Calculations with SevenNet-0 in SevenNet provide the mean nearest-neighbour distance, Young's modulus and bulk modulus of the 9 crystals of space group Imma compiled below.

| crystal | mean nearest-neighbour distance (Å) | Young's modulus (GPa) | bulk modulus (GPa) |
|---|---|---|---|
| ScAlO3 | 1.93 | 229.05 | 209.72 |
| AlGaO3 | 1.86 | 263.64 | 207.05 |
| YAlO3 | 1.98 | 224.20 | 182.02 |
| LaAlO3 | 2.03 | 227.84 | 176.04 |
| HfMnW | 2.70 | 104.96 | 164.50 |
| TiMnCo | 2.45 | 126.53 | 155.68 |
| Ba2ZrHfSO5 | 2.30 | 186.72 | 140.23 |
| CoCu2S4 | 2.26 | 68.17 | 99.82 |
| SrCuPt | 2.89 | 81.22 | 94.65 |

SrCuPt has the largest mean nearest-neighbour distance in the table (2.89 Å), and AlGaO3 the smallest mean nearest-neighbour distance (1.86 Å). The data show a tendency for the mean nearest-neighbour distance to be smaller in crystals whose bulk modulus is higher. The tendency does not hold for HfMnW relative to CoCu2S4: with 164.50 GPa against 99.82 GPa, HfMnW has the higher bulk modulus, but its mean nearest-neighbour distance of 2.70 Å is larger than that of CoCu2S4, 2.26 Å.